For this table I ran SevenNet 0.13.0 with SevenNet-l3i5 on 14 crystals of three elements and took their volume per atom and maximum zone-centre phonon frequency without LO shift from the output. The mean atomic mass is not something I calculated. It follows directly from the formula.

```
crystal            volume per atom (Å³)  max. phonon at Γ, no LO shift (cm⁻¹)  mean atomic mass (u)
GeSb2S4 (I-4m2)                   23.75                                217.23                  63.5
ZrHf3N4 (Pm-3m)                   11.81                                523.26                  85.3
HfFe2W (P4/mmm)                   14.62                                213.87                 118.5
CdSn2S3 (P-3m1)                   23.56                                246.27                  74.3
YGaO3 (R-3c)                      11.39                                679.58                  41.3
Ta5CrN6 (P-31m)                   10.66                                599.97                  86.7
NbVO4 (P-4m2)                     10.37                                601.64                  34.6
Cu3Ag3Sn2 (R3m)                   17.05                                149.21                  94.0
ZrHf3O8 (I-42m)                   11.39                                694.31                  62.9
HfV2C3 (P-3m1)                    10.12                                682.96                  52.7
HfMo3N4 (P4/mmm)                  10.59                                569.31                  65.3
CoAuSe4 (P2_1/c)                  19.84                                236.65                  95.3
CaMnF4 (I4/mcm)                   13.32                                408.46                  28.5
AlRu2Mo (Heusler)                 14.33                                284.67                  81.3
```

There is a loose tendency for crystals with a larger volume per atom to have a lower maximum zone-centre phonon frequency without LO shift. CdSn2S3 and HfFe2W don't fit the trend. Although CdSn2S3 has the larger volume per atom (23.56 Å³ versus 14.62 Å³), its maximum zone-centre phonon frequency without LO shift is higher: 246.27 cm⁻¹ against 213.87 cm⁻¹. A further case is ZrHf3O8 compared with NbVO4. With 11.39 Å³ against 10.37 Å³, ZrHf3O8 has a larger volume per atom, though its maximum zone-centre phonon frequency without LO shift is higher, at 694.31 cm⁻¹ for ZrHf3O8 and 601.64 cm⁻¹ for NbVO4. GeSb2S4 comes out on top in volume per atom at 23.75 Å³, while HfV2C3 sits at the bottom with 10.12 Å³. Among the 3 crystals that contain nitrogen, the mean volume per atom is 11.02 Å³, compared with 15.43 Å³ for the remaining ones.